For each of 7 crystals of space group P6_3mc, the table gives elastic constant C44, maximum zone-centre phonon frequency without LO shift and elastic constant C11. The values come from calculations with PET-MAD-S 1.6, carried out in UPET.

| crystal | C44 (GPa) | max. phonon at Γ, no LO shift (cm⁻¹) | C11 (GPa) |
|---|---|---|---|
| NbMoCN | 188 | 645 | 474.51 |
| TiSi2C3 | 81 | 865 | 401.20 |
| Al5PC3 | 67 | 880 | 222.91 |
| HfTiC2 | 95 | 688 | 217.44 |
| SiGe | 42 | 412 | 148.93 |
| LuCdGe | 51 | 181 | 112.82 |
| BeAgSb | 16 | 432 | 92.28 |

The table shows a tendency for the elastic constant C11 to be higher in crystals whose elastic constant C44 is higher. An exception is HfTiC2: its elastic constant C44 is higher than that of TiSi2C3 (95 GPa against 81 GPa), but its elastic constant C11 is lower (217.44 GPa against 401.20 GPa). The 4 crystals that contain carbon have a mean elastic constant C11 of 329.01 GPa, the remaining ones a mean of 118.01 GPa.